Below are 12 films with (110) faces that contain oxygen with their surface energy and mean nearest-neighbour distance. All values were calculated in LAMMPS at the rigid-ion Morse level.

| crystal | crystal structure | film | surface energy (J/m²) | mean nearest-neighbour distance (Å) |
|---|---|---|---|---|
| BaSrO2(110) | P4/mmm | 5.4 Å | 0.6 | 2.6012 |
| MgO(110) | rock salt | 8.9 Å | 2.0 | 2.0619 |
| NiO(110) | rock salt | 7.3 Å | 2.1 | 2.0385 |
| ZrTiO4(110) | C2/m | 3.6 Å | 1.5 | 1.8987 |
| BaO(110) | rock salt | 5.9 Å | 1.0 | 2.7193 |
| GeSnO4(110) | I4_1md | 4.6 Å | 2.0 | 1.8071 |
| TiSiO4(110) | Imm2 | 14.6 Å | 1.3 | 1.6398 |
| MgZn2O3(110) | Cmc2_1 | 9.7 Å | 1.3 | 1.9369 |
| SnO2(110) | Pbcn | 3.7 Å | 1.9 | 1.9619 |
| ZrO2(110) | I4_1/amd | 7.0 Å | 2.7 | 2.0424 |
| Li2O(110) | antifluorite | 4.9 Å | 0.9 | 1.9599 |
| Ca4ZnO5(110) | I4/m | 10.6 Å | 1.3 | 2.2370 |

ZrO2(110) has the highest surface energy, at 2.7 J/m². BaSrO2(110) has the lowest, at 0.6 J/m². In this table the surface energy and the mean nearest-neighbour distance show no clear relation.